Crystals that contain oxygen compared by volume per atom, band gap and density

For 8 crystals that contain oxygen, the table gives the volume per atom, band gap and density as calculated with PBEsol+SOC in VASP.

| crystal | volume per atom (Å³) | band gap (eV) | density (g/cm³) |
|---|---|---|---|
| SnO2 (Fd-3m) | 28.8 | 1.6 | 2.896 |
| SiO2 (Fd-3m) | 17.1 | 5.5 | 1.941 |
| ThO2 (fluorite) | 14.3 | 4.3 | 10.206 |
| RbTaO3 (cubic perovskite) | 13.1 | 1.8 | 7.983 |
| TaAgO3 (cubic perovskite) | 12.4 | 1.6 | 9.034 |
| AlAgO2 (P6_3/mmc) | 10.9 | 1.6 | 6.326 |
| HfO2 (P4_2/nmc) | 10.8 | 4.6 | 10.784 |
| HfO2 (fluorite) | 10.5 | 3.7 | 11.055 |

In most cases, the crystal with the larger volume per atom has the lower density. The tendency does not hold for ThO2 and AlAgO2. With a volume per atom of 14.3 Å³, ThO2 exceeds AlAgO2 (10.9 Å³) in this respect, but its density of 10.206 g/cm³ is higher than that of AlAgO2, which is 6.326 g/cm³. To convert from structure to density, we divide the mean atomic mass (u) by the volume per atom (Å³) and multiply by 1.6605, which gives g/cm³. The volume per atom ranges from 10.5 Å³ for HfO2 (fluorite) to 28.8 Å³ for SnO2.